### Density, volume per atom and maximum zone-centre phonon frequency without LO shift of crystals of space group Cmm2

For 11 crystals of space group Cmm2, the table gives the density, volume per atom and maximum zone-centre phonon frequency without LO shift. These values come from calculations with GFN1-xTB, carried out in tblite 0.8.0. Unlike the other columns, the mean atomic mass needs no calculation beyond the chemical formula.

```
crystal,density (g/cm³),volume per atom (Å³),"max. phonon at Γ, no LO shift (cm⁻¹)",mean atomic mass (u)
In4As3P,5.36,27.67,332.4,89.38
Si5Sn2Pb,4.74,25.64,437.6,73.13
Si4GeSn3,4.37,25.68,460.8,67.64
Si5Sn3,4.20,24.53,461.6,62.07
Si3Ge2PbC2,5.54,17.28,728.9,57.59
Si5GeSn2,3.96,23.62,466.9,56.31
Si3Ge2SnC2,4.74,16.30,750.4,46.53
Si5Ge3,3.26,22.82,435.0,44.79
Si7Ge,2.39,23.39,461.2,33.65
B7SbN8,3.68,8.73,1477.6,19.34
B2PN,2.17,12.74,1183.5,16.65
```

The volume per atom spans from 8.73 Å³ for B7SbN8 up to 27.67 Å³ for In4As3P. There is a tendency here: where the mean atomic mass is higher, the volume per atom is mostly larger as well. Si3Ge2PbC2 does not fit this tendency: its mean atomic mass is higher than that of Si7Ge (57.59 u against 33.65 u), yet its volume per atom is smaller (17.28 Å³ against 23.39 Å³).